### Crystals of three elements, with calculated formation energy, longitudinal speed of sound and mean nearest-neighbour distance

Listed below are 10 crystals of three elements with their formation energy, longitudinal speed of sound and mean nearest-neighbour distance, as calculated with MACE-MPA-0 in MACE.

```
crystal   structure  formation energy (eV/atom)  longitudinal speed of sound (km/s)  mean nearest-neighbour distance (Å)
MgCr4Te8       R-3m                     -0.2964                                2.98                                2.744
Zn6Te5S        P31m                     -0.5353                                3.80                                2.552
RbOs2S6       Fd-3m                     -0.1810                                4.31                                2.453
Pd4SiGe        C2/m                     -0.5114                                4.45                                2.519
CoCu2Ag        C2/m                      0.2539                                4.57                                2.590
Ta2MoN3          P3                     -0.7933                                5.21                                2.053
ScVSi2         Pmma                     -0.4381                                5.52                                2.607
ZrHf3N4        C2/m                     -1.8060                                6.08                                2.255
Sn2As2O7      Fd-3m                     -1.2589                                6.47                                2.114
Sc5GaN6       P-6m2                     -1.5875                                7.99                                2.133
```

A higher formation energy mostly went together with a lower longitudinal speed of sound. Not every crystal followed this tendency. CoCu2Ag, with a formation energy of 0.2539 eV/atom, had a higher formation energy than Zn6Te5S (-0.5353 eV/atom), yet its longitudinal speed of sound of 4.57 km/s was higher than the 3.80 km/s of Zn6Te5S. The longitudinal speed of sound ranged from 2.98 km/s for MgCr4Te8 to 7.99 km/s for Sc5GaN6.